## Crystals of space group Cm: calculated band gaps

Using Quantum ESPRESSO 7.5 with rev-vdW-DF2, we obtained the band gaps of 10 crystals of space group Cm, listed below. We list the mean atomic mass for reference. It follows from the formula.

| crystal | band gap (eV) | mean atomic mass (u) |
|---|---|---|
| WMo3O12 | 1.544 | 41.5 |
| WTeS | 0.830 | 114.5 |
| HgPbSe2 | 0.504 | 141.4 |
| Mg2CdGeO4 | 0.361 | 37.2 |
| Si3C5 | 0.335 | 18.0 |
| AlGaBSb3 | 0.000 | 78.8 |
| Mo3SnTe6Se2 | 0.000 | 110.8 |
| Cd2Si2P3I3 | 0.000 | 75.5 |
| Mg2CdGeS4 | 0.000 | 45.2 |
| Mg2CdGeSe4 | 0.000 | 68.7 |

On average, the band gap is 0.090 eV for the 4 crystals that contain cadmium and 0.535 eV for the others. The band gap does not follow the mean atomic mass in any obvious way here.

Some of the crystals considered here exist only on paper, and calculations like these cannot show whether all of them can be made.